### Calculated density and lattice parameter a of crystals of space group I4_1/a that contain hydrogen

Using UPET at the PET-MAD-S 1.6 level, we calculated the density and lattice parameter a of 7 crystals of space group I4_1/a that contain hydrogen. The table summarizes the results. The column of mean atomic mass is derived from the formula alone.

| crystal | mean atomic mass (u) | density (g/cm³) | a (Å) |
|---|---|---|---|
| Li4PH | 10.0 | 1.13 | 5.3710 |
| LiAlH4 | 6.3 | 1.18 | 4.5595 |
| Li4HN | 7.1 | 1.23 | 4.8392 |
| NaAlH4 | 9.0 | 1.31 | 4.9818 |
| Li4AsH | 17.3 | 1.88 | 5.4109 |
| TiV2H4 | 22.0 | 4.94 | 5.0870 |
| HfV2H4 | 40.6 | 8.50 | 5.2358 |

Among these crystals, the lattice parameter a of Li4AsH is largest, at 5.4109 Å. That of LiAlH4 is smallest, at 4.5595 Å. In most cases, the lattice parameter a is larger where the mean atomic mass is higher. TiV2H4 departs from this trend: its mean atomic mass of 22.0 u exceeds the 10.0 u of Li4PH, yet its lattice parameter a of 5.0870 Å is smaller than the 5.3710 Å of Li4PH.